### Table of lattice parameter c and net spin moment per atom for crystals of space group P-6 that contain phosphorus

The following 7 crystals of space group P-6 that contain phosphorus were calculated with PBE. The program was the unnamed code. The table shows their lattice parameter c and net spin moment per atom.

\begin{tabular}{lrr}
\hline
crystal & c (Å) & net moment per atom (μB) \\
\hline
Mn3Ni3AsP2 & 3.49 & 0.8 \\
Mn3Cu3SbP2 & 3.61 & 0.9 \\
Mn3Ni3GeP2 & 3.48 & 0.9 \\
Mn3Co3SbAsP & 3.61 & 1.1 \\
Mn3Ni3BiP2 & 3.65 & 1.0 \\
Mn3Ni3SbP2 & 3.53 & 0.8 \\
Mn3Pt3SbP2 & 3.82 & 1.2 \\
\hline
\end{tabular}

The net spin moment per atom and the lattice parameter c tend to rise together. Where the net spin moment per atom is larger, the lattice parameter c is mostly larger too. Not every pair follows this. Mn3Ni3GeP2 has a net spin moment per atom of 0.9 μB, and Mn3Ni3SbP2 one of 0.8 μB. The lattice parameter c of Mn3Ni3GeP2 is smaller, however, at 3.48 Å compared with 3.53 Å. Consider the 4 crystals that contain nickel. Their mean lattice parameter c is 3.54 Å. The remaining crystals average 3.68 Å.